**Outward shift of the neighbours, maximum shift of a host atom, gap between filled and empty levels and defect formation energy for a set of point defects in crystals that contain cadmium**

The data cover 14 point defects in crystals that contain cadmium. For each one the table gives the outward shift of the neighbours, maximum shift of a host atom, gap between filled and empty levels and defect formation energy. We calculated them with PBEsol, using VASP 6.6.1.

```
crystal,crystal structure,defect,mean outward shift of neighbours (Å),max. shift of a host atom (Å),gap between filled and empty levels (eV),defect formation energy (eV)
Na2Cd3S4,P-43m,"Na vacancy (site 2 of 2), cell of 35 atoms",-0.12,0.1,0.000,3.6
MgZnCdO3,P3m1,"Cd vacancy, cell of 23 atoms",0.09,0.1,0.000,3.6
Cd4SeS3,P3m1,"Cd vacancy (site 2 of 4), cell of 31 atoms",-0.22,0.2,0.000,3.3
HgCdTe2,P3m1,"Cd vacancy, cell of 35 atoms",-0.30,0.3,0.000,2.1
CdHgTeSe,P3m1,"Hg-on-Se antisite, cell of 36 atoms",0.21,0.5,0.000,2.5
ZnCdTeSe,P3m1,"Zn vacancy, cell of 35 atoms",-0.18,0.3,0.000,2.5
MgCdCl4,–,"Mg vacancy, sheet, cell of 23 atoms",0.15,0.2,0.024,8.1
Cd2SeS,P3m1,"S-on-Se antisite (site 2 of 2), cell of 32 atoms",-0.08,0.1,0.646,-0.1
Mg2CdHgTe4,Pm,"Te-on-Hg antisite, cell of 32 atoms",0.19,0.3,0.696,1.7
Cd2TeSe,R3m,"Te vacancy, cell of 27 atoms",-0.40,0.8,0.872,2.0
ZnCd2SeS2,I-4m2,"Cd vacancy, cell of 29 atoms",-0.43,0.8,0.886,3.0
AlInCdO4,R3m,"Al-on-In antisite, cell of 28 atoms",-0.18,0.2,0.963,-2.8
ZnCd3Se4,P-43m,"Se vacancy, cell of 31 atoms",-0.30,0.7,1.356,2.5
CaCdF4,R-3m,"Cd-on-Ca antisite, cell of 24 atoms",0.00,0.0,3.856,5.4
```

In this table, the outward shift of the neighbours says little about the gap between filled and empty levels.